**A table of minimum direct gaps for crystals of two elements**

For this exercise we take 14 crystals of two elements and tabulate their minimum direct gaps, values that were calculated with LDA using FLEUR. The mean atomic mass in the table is not a result of the calculations but follows directly from the formula.

| crystal | mean atomic mass (u) | minimum direct gap (eV) |
|---|---|---|
| PbTe (zinc blende) | 167.40 | 1.0 |
| MoSn2 (P6_222) | 111.12 | 0.3 |
| GeTe (rock salt) | 100.11 | 0.2 |
| InP (zinc blende) | 72.90 | 0.6 |
| HfO2 (I4_1/amd) | 70.16 | 4.6 |
| K2Te (P6_3/mmc) | 68.60 | 1.5 |
| K2Se (P6_3/mmc) | 52.39 | 1.7 |
| GaP (zinc blende) | 50.35 | 1.9 |
| SnO2 (P4_2/nmc) | 50.24 | 1.2 |
| SnO2 (I4_1/amd) | 50.24 | 2.1 |
| ZrO2 (I4_1/amd) | 41.07 | 4.1 |
| K2S (P6_3/mmc) | 36.75 | 2.3 |
| GeO2 (I4_1/amd) | 34.88 | 3.2 |
| TiO2 (I4_1/amd) | 26.62 | 2.4 |

As a rule, though not without exceptions, a higher mean atomic mass goes together with a smaller minimum direct gap in this table. One exception is HfO2 compared with SnO2 (P4_2/nmc). Its mean atomic mass of 70.16 u exceeds the 50.24 u of SnO2 (P4_2/nmc), while its minimum direct gap of 4.6 eV is larger than the 1.2 eV of SnO2 (P4_2/nmc).